### Table of density of states near the Fermi level and Fermi velocity for crystals that contain arsenic

Calculations with HSE06 in VASP 6.6.1 were carried out for 9 crystals that contain arsenic, and the resulting density of states near the Fermi level and Fermi velocity are collected below. Prior to these calculations, the structures had been relaxed with r2SCAN. The mean atomic mass is not a result of the calculations but follows from the formula. It should be kept in mind that some of these crystals are known only from calculations. Whether all of them can be made is not shown here.

```
crystal  structure  DOS within 0.2 eV of the Fermi level (states/eV per atom)  mean Fermi velocity (×10⁵ m/s)  mean atomic mass (u)
YAs      CsCl type                                                       0.28                           4.560                 81.91
GaBAsN        Pmm2                                                       0.26                           7.282                 42.37
GaInAs2       R-3m                                                       0.46                           8.514                 83.60
AlAs     rock salt                                                       0.31                           8.664                 50.95
InAs     NiAs type                                                       0.29                           8.717                 94.87
InBAsP         R3m                                                       0.19                           9.228                 57.88
InAs     rock salt                                                       0.47                           9.600                 94.87
GaAs     rock salt                                                       0.47                          10.440                 72.32
BSbAsP         R3m                                                       0.19                          15.450                 59.62
```

The highest Fermi velocity in the table is found for BSbAsP (15.450 ×10⁵ m/s), the lowest for YAs (4.560 ×10⁵ m/s). No consistent tendency linking the mean atomic mass to the Fermi velocity is observed in the table. Steps down the group do not change the Fermi velocity monotonically, as the series AlAs 8.664 ×10⁵ m/s, GaAs 10.440 ×10⁵ m/s, InAs (rock salt) 9.600 ×10⁵ m/s shows.